Crystals of space group I-4: minimum direct gaps

The table lists the minimum direct gaps of 17 crystals of space group I-4, calculated with SCAN in VASP. The crystal structures were relaxed beforehand with PBEsol, a different method from the one used for these values. Mean atomic masses come straight from the formula, not from the calculations.

| crystal | minimum direct gap (eV) | mean atomic mass (u) |
|---|---|---|
| Cr2AgBiO8 | 1.45 | 46 |
| Ga2CdGeN4 | 1.21 | 48 |
| GaPO4 | 5.63 | 27 |
| InCuSn2P4 | 0.47 | 67 |
| CaCu2SnSe4 | 0.22 | 75 |
| Cu2ZnSnS4 | 0.42 | 55 |
| YTlGe2N4 | 1.25 | 62 |
| Mg2SiSnSb4 | 0.97 | 85 |
| Mg2SiSnN4 | 2.87 | 31 |
| ZnGa2Te4 | 1.41 | 102 |
| BaSrHfTiO6 | 3.05 | 55 |
| Al5AsP4 | 2.28 | 33 |
| Si5GeN8 | 4.32 | 23 |
| Ga2CdS4 | 2.72 | 54 |
| LiZnPS4 | 3.46 | 33 |
| Mg2SiSnP4 | 1.95 | 40 |
| CsZnPS4 | 3.10 | 51 |

On the whole, the minimum direct gap is smaller where the mean atomic mass is higher. Compare ZnGa2Te4 with Cu2ZnSnS4. The mean atomic mass of ZnGa2Te4 is higher (102 u against 55 u), while its minimum direct gap is larger (1.41 eV against 0.42 eV).

Likewise, BaSrHfTiO6 does not fit the pattern when set beside Cr2AgBiO8. Its mean atomic mass is higher (55 u against 46 u), yet the minimum direct gap of BaSrHfTiO6 is larger than that of Cr2AgBiO8, 3.05 eV against 1.45 eV. Looking at the minimum direct gap column, the largest value belongs to GaPO4 (5.63 eV) and the smallest to CaCu2SnSe4 (0.22 eV).